Crystals of space group P1 that contain oxygen: calculated band gap, lattice parameter c and volume per atom

For each of 6 crystals of space group P1 that contain oxygen, the workflow calculated the band gap, lattice parameter c and volume per atom with PBE+D3, using SIESTA 5.4.2. The results are collected in the following table.

| crystal | band gap (eV) | c (Å) | volume per atom (Å³) |
|---|---|---|---|
| Si2SnS2O4 | 1.6 | 5.903 | 17.52 |
| AlInP6O18 | 4.6 | 8.204 | 12.35 |
| Si2SnS5O | 1.5 | 6.775 | 22.27 |
| Mg2Zn4CdSnO8 | 1.1 | 6.659 | 13.45 |
| SiGe3As4O2 | 0.5 | 6.323 | 21.21 |
| Si2SnS3O3 | 1.7 | 6.223 | 19.01 |

The volume per atom gives little indication of the lattice parameter c here, since the two do not follow each other in any clear way. Looking at the lattice parameter c column, AlInP6O18 stands at the top with 8.204 Å, whereas Si2SnS2O4, at 5.903 Å, has the smallest lattice parameter c of the table. For the 3 entries that contain sulfur, the lattice parameter c averages 6.300 Å, compared with 7.062 Å for all other entries.

Some of these crystals exist only on paper, and calculations like these cannot show whether all of them can be made.